**Crystals of two elements and their minimum direct gap and effective electron mass**

This table presents the minimum direct gap and effective electron mass of 10 crystals of two elements. The values were computed with WC using FLEUR. Before the calculations, the structures were relaxed with PBEsol. The column for mean atomic mass follows from the formula of each crystal and does not depend on the calculations.

```
crystal,structure,mean atomic mass (u),minimum direct gap (eV),electron mass (mₑ)
LiF,rock salt,13.0,9.07,0.881
LiCl,rock salt,21.2,6.35,0.460
KCl,rock salt,37.3,5.22,0.441
InF3,R-3c,43.0,4.32,0.499
Zr3N4,I-43d,47.1,0.78,0.353
MgSe,rock salt,51.6,2.52,0.287
AgCl,rock salt,71.7,3.04,0.254
SrTe,rock salt,107.6,2.34,0.335
TlCl,rock salt,119.9,2.10,0.322
BaTe,rock salt,132.5,1.82,0.354
```

Among the crystals in the table, LiF has the largest effective electron mass, at 0.881 mₑ, while AgCl has the smallest, at 0.254 mₑ. A higher mean atomic mass is usually accompanied by a smaller effective electron mass in this table. Not every crystal fits. BaTe has a higher mean atomic mass than MgSe (132.5 u against 51.6 u), but a larger effective electron mass (0.354 mₑ against 0.287 mₑ). A further counterexample is provided by TlCl and AgCl. Although the mean atomic mass of TlCl is higher (119.9 u against 71.7 u), its effective electron mass is larger, at 0.322 mₑ as opposed to 0.254 mₑ for AgCl.